Below are 13 crystals that contain selenium. For each, the table gives formation energy and band gap as calculated with r2SCAN in GPAW 26.7.0.

\begin{tabular}{lrrr}
\hline
crystal & structure & formation energy (eV/atom) & band gap (eV) \\
\hline
Ta4InTe4Se4 & F-43m & -0.6688 & 0.00 \\
PdSe & zinc blende & -0.1083 & 0.00 \\
BeCu2SnSe4 & Aem2 & -0.4150 & 0.00 \\
Zr3HfSi4Se4 & I4mm & -1.1865 & 0.00 \\
VCu3Se4 & I-42m & -0.4385 & 0.00 \\
ZrSiSe & P4/nmm & -1.2141 & 0.00 \\
AgSe3 & Im-3m & 0.0622 & 0.00 \\
BaAg2GeSe4 & I-42m & -0.8395 & 0.35 \\
Pb2TeSe & P2/m & -0.5722 & 0.70 \\
Zn8Se3S5 & P3m1 & -0.9376 & 2.03 \\
K3NbSe4 & R3c & -1.3274 & 2.04 \\
Mg3TeSeS & P3m1 & -1.3622 & 2.15 \\
CsLuSe2 & R-3m & -1.9557 & 2.18 \\
\hline
\end{tabular}

Band gap and formation energy tend to move in opposite directions. Where the band gap is larger, the formation energy is mostly lower. Compare Pb2TeSe with ZrSiSe. Pb2TeSe has the larger band gap (0.70 eV against 0.00 eV), but its formation energy is higher (−0.5722 eV/atom against −1.2141 eV/atom). For formation energy, the top value is 0.0622 eV/atom, for AgSe3. The bottom value is −1.9557 eV/atom, for CsLuSe2.

Makeability is not shown here. Some entries are crystals that exist only on paper.